Point defects in crystals that contain aluminium: maximum atomic spin moment and gap between filled and empty levels

The values of maximum atomic spin moment and gap between filled and empty levels in this table are calculated, not measured. They come from r2SCANh runs in the unnamed plane-wave code for 6 point defects in crystals that contain aluminium. The crystal structures had been relaxed with r2SCAN before these calculations.

<table>
<tr><th>crystal</th><th>crystal structure</th><th>defect</th><th>max. spin moment of an atom (μB)</th><th>gap between filled and empty levels (eV)</th></tr>
<tr><td>Al8SbAs7</td><td>C2</td><td>Pb-doped, cell of 32 atoms</td><td>0.11</td><td>0.4</td></tr>
<tr><td>AlGa3O6</td><td>R3</td><td>16.7% Ge</td><td>0.21</td><td>0.4</td></tr>
<tr><td>Al3GaIn2N6</td><td>P3m1</td><td>Ge-doped, cell of 36 atoms</td><td>0.21</td><td>0.0</td></tr>
<tr><td>AlBO3</td><td>R-3c</td><td>Sn-doped, cell of 40 atoms</td><td>0.22</td><td>1.4</td></tr>
<tr><td>AlIn3N4</td><td>P3m1</td><td>In vacancy (site 3 of 3), cell of 31 atoms</td><td>0.68</td><td>1.0</td></tr>
<tr><td>Sc2AlGaO6</td><td>Cm</td><td>Sc vacancy (6-fold site), cell of 29 atoms</td><td>0.78</td><td>1.5</td></tr>
</table>

- Where the maximum atomic spin moment is larger, the gap between filled and empty levels is mostly larger too.
- Compare Ge-doped Al3GaIn2N6 with Pb-doped Al8SbAs7. The maximum atomic spin moment of Ge-doped Al3GaIn2N6 is larger, at 0.21 μB versus 0.11 μB. Its gap between filled and empty levels, at 0.0 eV versus 0.4 eV, is smaller all the same.
- Averaged over the 3 crystals that contain oxygen, the gap between filled and empty levels is 1.1 eV. Averaged over all others, it is 0.5 eV.